Each row gives the calculated elastic constant C12 and formation energy of one of 9 crystals of space group P4/mmm (MACE-MPA-0, MACE 0.3.16).

\begin{tabular}{lrr}
\hline
crystal & C12 (GPa) & formation energy (eV/atom) \\
\hline
CoNi6Cu & 155 & 0.011 \\
TiNbCo6 & 163 & -0.211 \\
Ni3IrSi8 & 128 & -0.395 \\
VCrCN & 240 & -0.478 \\
ZrNiSi2 & 143 & -0.481 \\
Na3SeS2 & 59 & -0.607 \\
YMgNO & 50 & -2.122 \\
SrNb2SnO6 & 118 & -2.458 \\
KYNb2O6 & 100 & -2.705 \\
\hline
\end{tabular}

Of all entries, VCrCN has the highest elastic constant C12, at 240 GPa, while YMgNO has the lowest, at 50 GPa. In most pairs of crystals, the one with the higher formation energy also has the higher elastic constant C12. CoNi6Cu goes against this: its formation energy is higher than that of VCrCN (0.011 eV/atom against -0.478 eV/atom), yet its elastic constant C12 is lower (155 GPa against 240 GPa).